Crystals that contain platinum compared by density of states near the Fermi level and maximum atomic spin moment

This entry covers 9 crystals that contain platinum. Their density of states near the Fermi level and maximum atomic spin moment were calculated with LDA, using GPAW 26.7.0. Before these calculations, each structure had been relaxed with r2SCAN. Mean atomic masses are taken from the formulas. The calculations say nothing about whether these crystals can be made. Some have only been computed.

| crystal | mean atomic mass (u) | DOS within 0.2 eV of the Fermi level (states/eV per atom) | max. spin moment of an atom (μB) |
|---|---|---|---|
| Fe3Pt (Cu3Au type) | 90.65 | 1.24 | 2.6 |
| Co6NiPt (P-6m2) | 75.92 | 0.74 | 1.7 |
| Co4PtGe (P-6m2) | 83.91 | 1.33 | 1.6 |
| Al4CoPtIr2 (Cmmm) | 93.30 | 0.47 | 0.4 |
| Al4Co2Pt (Cm) | 60.12 | 0.65 | 0.3 |
| Al2Ni2Cu3Pt3 (Pm) | 94.72 | 0.79 | 0.3 |
| HfCoPtSi2 (Cmme) | 97.73 | 0.61 | 0.3 |
| Al4CoPtRu2 (Cmmm) | 70.51 | 0.41 | 0.0 |
| CoPt2RuSi4 (Pm) | 82.81 | 0.30 | 0.0 |

Split the table into the 4 crystals that contain aluminium and the rest. The mean maximum atomic spin moment is 0.2 μB for the first group and 1.2 μB for the second. Sorting by maximum atomic spin moment roughly sorts by density of states near the Fermi level in the same direction. The match is not exact. Compare Al4CoPtIr2 with Al4Co2Pt. The maximum atomic spin moment of Al4CoPtIr2 is larger, at 0.4 μB versus 0.3 μB. Its density of states near the Fermi level, at 0.47 states/eV per atom versus 0.65 states/eV per atom, is lower all the same.